## Lattice parameter a, elastic constant C11 and shear modulus calculated for crystals with the cubic Laves structure

The table below lists the lattice parameter a, elastic constant C11 and shear modulus of 10 crystals with the cubic Laves structure, all calculated with PET-MAD-S 1.6 in UPET 0.3.1.

```
crystal  a (Å)  C11 (GPa)  shear modulus (GPa)
V2W       6.95      327.9                78.82
MgAg2     7.75       91.9                23.76
CdPd2     7.44      138.9                27.34
ZrV2      7.38      166.7                29.88
YPt2      7.64      222.3                70.94
SrPd2     7.86      118.0                29.24
LaPt2     7.83      162.2                39.26
Au2Pb     8.06       99.2                12.24
TaV2      7.10      293.1                78.61
BaPt2     7.99      148.9                39.80
```

Of all entries, MgAg2 has the lowest elastic constant C11 at 91.9 GPa, whereas V2W reaches 327.9 GPa, the highest elastic constant C11 listed. In most cases, a higher elastic constant C11 goes together with a higher shear modulus. An exception is ZrV2: its elastic constant C11 (166.7 GPa) is higher than that of BaPt2 (148.9 GPa), yet its shear modulus, 29.88 GPa, is lower than that of BaPt2 (39.80 GPa). A mean elastic constant C11 of 262.6 GPa is found for the 3 entries that contain vanadium, while the remaining entries give 140.2 GPa.